Calculated lattice parameter a and density for crystals of space group Fd-3m that contain aluminium

For 7 crystals of space group Fd-3m that contain aluminium, we calculated the lattice parameter a and density with LDA, using SIESTA. The results are collected in the table that follows. Unlike the other columns, the mean atomic mass requires no calculation of the crystal. The formula alone fixes it.

```
crystal	a (Å)	density (g/cm³)	mean atomic mass (u)
CsAlO2	8.0307	4.92	47.97
RbAlO2	7.9582	3.81	36.11
KAlO2	7.9223	2.62	24.52
AlCd	6.7169	6.11	69.70
AlAu	6.4166	11.26	111.98
LiAl	6.2622	1.83	16.96
AlCu	5.9144	5.81	45.26
```

The lattice parameter a ranges from 5.9144 Å for AlCu up to 8.0307 Å for CsAlO2. Knowing the density of a crystal here tells us little about its lattice parameter a. The 3 crystals that contain oxygen have a mean lattice parameter a of 7.9704 Å, while the rest average 6.3275 Å. Consider KAlO2 7.9223 Å, RbAlO2 7.9582 Å, CsAlO2 8.0307 Å. As one element is replaced by the next heavier member of its group, the lattice parameter a increases each time.

It is known that LDA gives slightly too small volumes, and hence slightly too high densities.